# Computed mean nearest-neighbour distance and density of crystals that contain nitrogen

For 17 crystals that contain nitrogen I ran PET-OMat-S calculations in UPET. The table gives the resulting mean nearest-neighbour distance and density. I took the mean atomic mass from the formula, not from the calculations.

```
crystal,structure,mean nearest-neighbour distance (Å),mean atomic mass (u),density (g/cm³)
NaN3,C2/m,1.521,16,1.8
Co4N,P-43m,1.766,50,7.9
B3As2N,P3m1,1.839,33,4.8
AlBSbN,P3m1,1.862,43,4.9
Al6SbN5,P3m1,1.979,29,3.7
Al2Ga2PN3,Fmm2,1.991,33,4.2
GaCo2NiN,P4/mmm,2.029,52,8.2
YAl2N3,P2_1/m,2.034,31,4.7
Cu3AgN,Pm-3m,2.131,63,8.5
ScIn3N4,Pc,2.148,56,5.9
AlIn2N3,C2/m,2.157,50,7.1
YGa3N4,Pmmm,2.167,44,6.6
TaW5N6,Cm,2.199,99,15.7
ZrNbN2,Imma,2.257,53,7.6
ScIn4BAs5N,P3m1,2.392,75,5.0
LaYN2,P4/nmm,2.433,64,6.3
Sr6SbPN2,P4/mmm,2.779,71,4.3
```

Sr6SbPN2 has the largest mean nearest-neighbour distance in the table, 2.779 Å. NaN3 has the smallest, 1.521 Å. A larger mean nearest-neighbour distance tends to go with a higher mean atomic mass, though not in every case.

One exception: YAl2N3 has a larger mean nearest-neighbour distance than Co4N, 2.034 Å against 1.766 Å, but its mean atomic mass is lower, 31 u against 50 u. For AlIn2N3 and TaW5N6 the mean nearest-neighbour distance is almost equal (2.157 Å, 2.199 Å). Their mean atomic masses differ clearly, 50 u and 99 u.